Numerical results for crystals of space group P4/mmm: densities of states near the Fermi level

The following table holds the densities of states near the Fermi level of 13 crystals of space group P4/mmm. The values come from calculations in GPAW with PW91. All calculations start from structures relaxed earlier with PBEsol. The mean atomic mass requires no calculation. It is fixed by the formula.

\begin{tabular}{lrr}
\hline
crystal & mean atomic mass (u) & DOS within 0.2 eV of the Fermi level (states/eV per atom) \\
\hline
Sr2VGaO6 & 39.19 & 0.08 \\
WMoSi4 & 65.36 & 0.09 \\
TiNbPb2O6 & 65.12 & 0.23 \\
BaNb2SnO6 & 53.78 & 0.31 \\
ZrTaPb2O6 & 78.26 & 0.33 \\
SrNb2SnO6 & 48.81 & 0.35 \\
SrCaMo2O6 & 41.56 & 0.35 \\
Al4CuRu & 45.42 & 0.35 \\
Al4CuIr & 60.62 & 0.41 \\
Nb2SnPbO6 & 60.77 & 0.41 \\
ZrNbN2 & 53.04 & 0.45 \\
Al4CuRh & 45.73 & 0.45 \\
TaVC2 & 63.98 & 0.50 \\
\hline
\end{tabular}

Ordering the crystals by density of states near the Fermi level gives no recognisable order in the mean atomic mass. The density of states near the Fermi level ranges from 0.08 states/eV per atom for Sr2VGaO6 to 0.50 states/eV per atom for TaVC2.